The table below lists the band gap, ionisation energy and electron affinity of 10 films that contain arsenic, all calculated with LAK in VASP 6.6.1. For the crystal structures, a relaxation with another method, r2SCAN, was done first.

```
crystal,crystal structure,film,band gap (eV),ionisation energy (eV),electron affinity (eV)
MgBe2As2(11-20),P-3m1,15.1 Å,1.06,4.57,3.5
AlGa2Sb2As(010),Imm2,8.6 Å,1.04,4.84,3.8
Al5SbAs2P2(010),Imm2,8.1 Å,1.11,5.11,4.0
InAs(110),zinc blende,10.7 Å,1.14,5.17,4.0
GaAs(110),zinc blende,10.1 Å,1.28,5.23,4.0
GaInAs2(11-20),P3m1,8.3 Å,1.70,5.39,3.7
BeSiAs2(110),I-42d,11.3 Å,0.87,5.50,4.6
BAs(110),zinc blende,6.8 Å,0.91,5.57,4.7
AlAs(10-10),wurtzite,10.4 Å,2.12,5.65,3.5
RbAsF6(11-20),R-3,11.4 Å,6.61,9.98,3.4
```

The electron affinity is largest for BAs(110) (4.7 eV) and smallest for RbAsF6(11-20) (3.4 eV). The band gap and the electron affinity mostly move in opposite directions here, with a larger band gap usually meaning a smaller electron affinity. Compare GaAs(110) with MgBe2As2(11-20): the band gap is 1.28 eV for GaAs(110) and 1.06 eV for MgBe2As2(11-20), so GaAs(110) has the larger band gap. Even so, its electron affinity of 4.0 eV is larger than the 3.5 eV of MgBe2As2(11-20).